For 9 films that contain vanadium, we calculated the surface energy and mean nearest-neighbour distance with PET-OMat-S, using UPET. The results are collected in the table below.

| crystal | crystal structure | film | surface energy (J/m²) | mean nearest-neighbour distance (Å) |
|---|---|---|---|---|
| VAl3(100) | I4/mmm | 7.5 Å | 1.83 | 2.6553 |
| VGe2Sb(11-20) | R3m | 3.6 Å | 0.60 | 2.5494 |
| ZrVSi2(100) | Pmn2_1 | 5.5 Å | 1.75 | 2.4854 |
| VNiSi(110) | half-Heusler | 5.8 Å | 2.07 | 2.3207 |
| NbVN2(11-20) | P-6m2 | 8.5 Å | 2.55 | 2.0353 |
| VCoB2(100) | I-4m2 | 7.4 Å | 3.53 | 1.9497 |
| VCr3B3C(010) | Amm2 | 4.4 Å | 3.58 | 1.9062 |
| BiVO4(001) | I4_1/a | 11.6 Å | 0.32 | 1.8505 |
| YVO4(101) | I4_1/a | 9.1 Å | 0.86 | 1.8274 |

For these crystals, knowing the mean nearest-neighbour distance says little about the surface energy. The highest surface energy in the table belongs to VCr3B3C(010) (3.58 J/m²), and the lowest to BiVO4(001) (0.32 J/m²).